The table lists the density of states near the Fermi level and maximum atomic spin moment of 7 point defects in crystals that contain titanium, calculated with PBEsol in FLEUR. Prior to these calculations, all structures were relaxed with PBE.

| crystal | crystal structure | defect | DOS within 0.4 eV of the Fermi level (states/eV per atom) | max. spin moment of an atom (μB) |
|---|---|---|---|---|
| Hf2TiC3 | P-3m1 | Mn-doped, cell of 24 atoms | 0.174 | 2.427 |
| TiBr3 | – | 16.7% Se, sheet | 0.395 | 0.422 |
| Ti5CN4 | I4/m | 6.67% Mn | 0.440 | 2.174 |
| Ti4Al7Co | Pmmm | 14.3% Zn | 0.683 | 0.919 |
| TiAlCoPt | Pmmm | 25% Sc | 0.696 | 0.808 |
| TiMnP2 | P-3m1 | 25% Se | 0.710 | 2.798 |
| Ti4Co7Ge6 | Im-3m | 14.3% Au | 0.781 | 0.572 |

Density of states near the Fermi level and maximum atomic spin moment do not appear to be related in any clear way here. The highest density of states near the Fermi level in the table belongs to Ti4Co7Ge6 with 14.3% Au (0.781 states/eV per atom), the lowest density of states near the Fermi level to Mn-doped Hf2TiC3 (0.174 states/eV per atom).